Using Quantum ESPRESSO with PBE, the volume per atom and density were calculated for 16 crystals that contain carbon, and the results are gathered in the table. The mean atomic mass comes straight from the formula. It is not an output of the calculations. Volumes from PBE are mostly slightly too large. As a result, the densities are slightly too low. Not all of these crystals may be possible to make. Calculations of this kind do not show it, and some exist only on paper.

```
crystal,structure,mean atomic mass (u),volume per atom (Å³),density (g/cm³)
Hf3CN2,Cmcm,95.9,12.01,13.3
Hf4C3N,Pm-3m,95.5,12.37,12.8
HfCrWC3,P3m1,75.1,10.58,11.8
TaMoC2,P4/mmm,75.2,10.82,11.5
ZrTa2C3,Pmmn,81.5,11.75,11.5
TaBC2,R3m,53.9,10.51,8.5
HfVAlC,P3m1,67.1,14.28,7.8
Cr2AlC,P6_3/mmc,35.7,11.09,5.4
MoSiC2,P3m1,37.0,11.74,5.2
Ti4SeC,I-4m2,47.1,16.79,4.7
Ti3NbAl2C2,P3m1,39.3,14.12,4.6
Ti3C2,R3m,33.5,12.18,4.6
Ti12Si4BC,P-62m,39.4,14.46,4.5
Ti2SiC,P2_1/m,34.0,13.00,4.3
Ti4Al2CN,P-3m1,33.9,13.60,4.1
SiCO4,C222_1,17.3,10.56,2.7
```

- The density and the mean atomic mass tend to rise together in this table. A crystal with a higher density will most often have a higher mean atomic mass. A few may break the pattern.
- The trend does not hold for every pair. Compare Cr2AlC with Ti12Si4BC. The density of Cr2AlC is 5.4 g/cm³, that of Ti12Si4BC is 4.5 g/cm³. But the mean atomic mass of Cr2AlC is lower, at 35.7 u against 39.4 u.
- The atoms of Ti12Si4BC are heavier than those of Cr2AlC. Still, Ti12Si4BC has the lower density. This is fully explained by volume. The volume per atom is 14.46 Å³ for Ti12Si4BC and 11.09 Å³ for Cr2AlC.
- Ti3C2 and Ti2SiC likewise go against the tendency. With 4.6 g/cm³, Ti3C2 has a higher density than Ti2SiC, which has 4.3 g/cm³. But the mean atomic mass of Ti3C2 is lower: 33.5 u, compared with 34.0 u for Ti2SiC.
- Compare Ti2SiC and Ti3C2. The atoms of Ti2SiC are heavier, yet Ti2SiC is less dense. The volume per atom settles it: 13.00 Å³ for Ti2SiC, 12.18 Å³ for Ti3C2.
- Split the table in two. The 4 crystals that contain hafnium have a mean density of 11.4 g/cm³. The others have a mean of 6.0 g/cm³.
- For Hf3CN2 the density is 13.3 g/cm³. No crystal in the table goes above that. For SiCO4 it is 2.7 g/cm³, and none goes below.